This table lists elastic constant C11 and maximum zone-centre phonon frequency without LO shift for 15 crystals that contain chromium, all calculated with MACE-MPA-0 in MACE.

| crystal | C11 (GPa) | max. phonon at Γ, no LO shift (cm⁻¹) |
|---|---|---|
| VCrMo2N4 (P-6m2) | 623.7 | 562 |
| CrMoN2 (P6_3/mmc) | 587.7 | 599 |
| CrAl2B6 (R-3m) | 503.7 | 856 |
| Cr3Fe3Ni2N2 (P-4m2) | 407.7 | 622 |
| TaCrN2 (R-3m) | 388.6 | 529 |
| Cr3ReSi4 (R3) | 372.6 | 428 |
| Cr6AlGa (Pm-3) | 370.8 | 375 |
| ZrCrN2 (R-3m) | 362.7 | 461 |
| Ti3CrW2N6 (P-6) | 308.3 | 541 |
| La2CrNiO6 (Fm-3m) | 274.1 | 593 |
| TiCrSiN (R3m) | 219.5 | 347 |
| Cr4InCuS8 (F-43m) | 123.5 | 359 |
| LiCr4AlS8 (F-43m) | 113.6 | 397 |
| CsCrS2 (R-3m) | 98.5 | 297 |
| LaCrSi (P4/nmm) | 81.0 | 299 |

Roughly speaking, crystals with a higher elastic constant C11 tend to have a higher maximum zone-centre phonon frequency without LO shift too. One exception is Cr3ReSi4 against La2CrNiO6: Cr3ReSi4 has the higher elastic constant C11 (372.6 GPa versus 274.1 GPa), but its maximum zone-centre phonon frequency without LO shift is lower, 428 cm⁻¹ versus 593 cm⁻¹.

There's a further exception with Cr3Fe3Ni2N2 and VCrMo2N4. The elastic constant C11 of VCrMo2N4 (623.7 GPa) is higher than that of Cr3Fe3Ni2N2 (407.7 GPa), and yet the maximum zone-centre phonon frequency without LO shift of VCrMo2N4, 562 cm⁻¹, is lower than that of Cr3Fe3Ni2N2, 622 cm⁻¹. Take the 3 crystals that contain sulfur: mean elastic constant C11 111.9 GPa. The others: mean elastic constant C11 375.0 GPa.